### Computed net spin moments per atom of selected crystals that contain selenium

Calculations were carried out with the unnamed plane-wave code at the HSE03 level for 7 crystals that contain selenium. The net spin moments per atom obtained are listed below. Structural relaxation had been performed with PBEsol before the calculations reported here. The column for the mean atomic mass is given by the formula and does not depend on the calculations.

```json
[
  {"crystal": "VSe (NiAs type)", "net moment per atom (μB)": 1.5, "mean atomic mass (u)": 65.0},
  {"crystal": "Cs2CoSe2 (Ibam)", "net moment per atom (μB)": 0.6, "mean atomic mass (u)": 96.5},
  {"crystal": "ErTlSe2 (R-3m)", "net moment per atom (μB)": 0.8, "mean atomic mass (u)": 132.4},
  {"crystal": "Co3Se4 (C2/m)", "net moment per atom (μB)": 0.2, "mean atomic mass (u)": 70.4},
  {"crystal": "MnSe2 (Pa-3)", "net moment per atom (μB)": 0.3, "mean atomic mass (u)": 71.0},
  {"crystal": "FeCu2SnSe4 (I-42m)", "net moment per atom (μB)": 0.0, "mean atomic mass (u)": 77.2},
  {"crystal": "Rb2CoSe2 (Ibam)", "net moment per atom (μB)": 0.6, "mean atomic mass (u)": 77.6}
]
```

For the crystals listed, the net spin moment per atom does not follow the mean atomic mass in any evident way. Among the crystals listed, the net spin moment per atom is largest for VSe, at 1.5 μB, and smallest for FeCu2SnSe4, at 0.0 μB.